### Crystals of four elements, with calculated mean nearest-neighbour distance and Young's modulus

Using UPET 0.3.1 and PET-OMat-S, the mean nearest-neighbour distance and Young's modulus were calculated for 10 crystals of four elements. The results are tabulated below.

\begin{tabular}{lrr}
\hline
crystal & mean nearest-neighbour distance (Å) & Young's modulus (GPa) \\
\hline
Li2Y2MgSn (P-6m2) & 2.963 & 56.10 \\
Zr3HfTi2N6 (Cm) & 2.199 & 340.46 \\
AlGaIn2Sb4 (P1) & 2.739 & 55.24 \\
AlTlAsP (Cc) & 2.477 & 78.28 \\
Ag2HgSiTe4 (I-42m) & 2.671 & 36.63 \\
HfSi5Ge2C4 (Pmm2) & 2.053 & 113.02 \\
TaNbVSi6 (P2) & 2.539 & 305.52 \\
AlIn2As2P (Cm) & 2.485 & 79.21 \\
Zn6TeSe3S2 (Cm) & 2.431 & 70.43 \\
TaPb2BiS6 (C2/m) & 2.578 & 49.98 \\
\hline
\end{tabular}

Of all entries, Zr3HfTi2N6 shows the highest Young's modulus (340.46 GPa). At the other end stands Ag2HgSiTe4, with 36.63 GPa. Crystals with a larger mean nearest-neighbour distance tend to have a lower Young's modulus, although the trend is not without exceptions. A case that does not fit is the comparison of TaNbVSi6 (mean nearest-neighbour distance 2.539 Å, Young's modulus 305.52 GPa) with Zn6TeSe3S2 (mean nearest-neighbour distance 2.431 Å, Young's modulus 70.43 GPa), where the larger mean nearest-neighbour distance is accompanied by a higher Young's modulus.